For 10 crystals of space group P4/mmm I computed the volume per atom and density with PBEsol in VASP 6.6.1, and the results are collected in the table below.

\begin{tabular}{lrr}
\hline
crystal & volume per atom (Å³) & density (g/cm³) \\
\hline
PtRh & 14.2 & 17.37 \\
Au2PdBi & 18.8 & 15.65 \\
MgZnCu6 & 12.3 & 7.93 \\
MnCu3N & 11.0 & 7.81 \\
SrPbSe2 & 29.2 & 6.43 \\
Sr2TiMoO6 & 12.1 & 5.70 \\
NaAgO & 15.4 & 5.29 \\
Al4NiCu & 15.3 & 4.15 \\
Na2HF & 12.9 & 2.12 \\
KNaCl2 & 26.7 & 2.07 \\
\hline
\end{tabular}

Sorting by density tells little about the volume per atom here, as the two do not appear to be related. The relation used here is that density is the mean atomic mass per atom divided by the volume per atom, with u and Å³ giving g/cm³ after multiplying by 1.6605. Looking at the density, the extremes are PtRh at 17.37 g/cm³ and KNaCl2 at 2.07 g/cm³.